Calculated values (vdW-DF-cx, VASP) of the mean nearest-neighbour distance and density are tabulated for 13 crystals of space group P4/mmm. The mean atomic mass is not a calculated result. It follows from the formula.

| crystal | mean nearest-neighbour distance (Å) | mean atomic mass (u) | density (g/cm³) |
|---|---|---|---|
| TiAl | 2.8030 | 37.4 | 3.907 |
| TiNbN2 | 2.1586 | 42.2 | 6.884 |
| Ca2TaInO6 | 2.1243 | 47.2 | 5.856 |
| Al2NiRu | 2.5366 | 53.4 | 7.071 |
| TaAl6W | 2.7558 | 65.8 | 7.089 |
| CuMo | 2.5615 | 79.7 | 9.843 |
| FePd | 2.6487 | 81.1 | 10.178 |
| TaAl2Ru3 | 2.6246 | 89.7 | 10.550 |
| TaCo6W | 2.5030 | 89.8 | 13.081 |
| CdPbS2 | 2.8421 | 95.9 | 6.915 |
| Ti2TaRu3 | 2.6573 | 96.6 | 10.977 |
| In2Ru | 2.7303 | 110.2 | 8.779 |
| TaRh6W | 2.6920 | 122.8 | 14.446 |

TaRh6W has the highest density (14.446 g/cm³) and TiAl the lowest density (3.907 g/cm³). A tendency is seen for the mean atomic mass to be higher in crystals whose density is higher. CuMo and CdPbS2 run against this. CuMo has the higher density (9.843 g/cm³ against 6.915 g/cm³), but its mean atomic mass, 79.7 u, is lower than the 95.9 u of CdPbS2. Density is the mean atomic mass divided by the volume per atom. For CdPbS2 the volume per atom is 23.0 Å³, against 13.5 Å³ for CuMo, which is why CdPbS2 is the less dense of the two in spite of its heavier atoms. An exception is also observed between TaAl2Ru3 and In2Ru. With density values of 10.550 g/cm³ and 8.779 g/cm³, the higher density belongs to TaAl2Ru3. However, the mean atomic mass of TaAl2Ru3 (89.7 u) is lower than that of In2Ru (110.2 u). Although the atoms of In2Ru are heavier on average than those of TaAl2Ru3, its density is lower. The volume per atom is 20.9 Å³ for In2Ru and 14.1 Å³ for TaAl2Ru3, and since density is mean atomic mass over volume per atom, the larger volume explains the result. Averaged over the 3 crystals that contain tungsten, the density is 11.539 g/cm³. Over the remaining crystals it is 8.096 g/cm³.